# Crystals of space group P-3m1 that contain silicon: density and lattice parameter a

Table of density and lattice parameter a for 6 crystals of space group P-3m1 that contain silicon. The calculations were done in VASP with PW91. For the mean atomic mass, the formula is all we need, so it isn't a result of the calculations.

| crystal | mean atomic mass (u) | density (g/cm³) | a (Å) |
|---|---|---|---|
| AlIr2Si2 | 93.5 | 10.3 | 4.1615 |
| AlPd2Si2 | 59.2 | 6.1 | 4.2006 |
| AlCo2Si2 | 40.2 | 5.4 | 3.9360 |
| SiSn5 | 103.6 | 5.1 | 4.5859 |
| SiGe5 | 65.2 | 4.6 | 4.0506 |
| Si2Sn | 58.3 | 3.9 | 4.0747 |

SiSn5 comes out with the largest lattice parameter a, 4.5859 Å. The smallest lattice parameter a belongs to AlCo2Si2, at 3.9360 Å. Mean atomic mass and lattice parameter a tend to go up together here: where the mean atomic mass is higher, the lattice parameter a is mostly larger as well. Compare AlIr2Si2 with AlPd2Si2: mean atomic mass is 93.5 u and 59.2 u, lattice parameter a is 4.1615 Å and 4.2006 Å. So AlIr2Si2 has the higher mean atomic mass but the smaller lattice parameter a.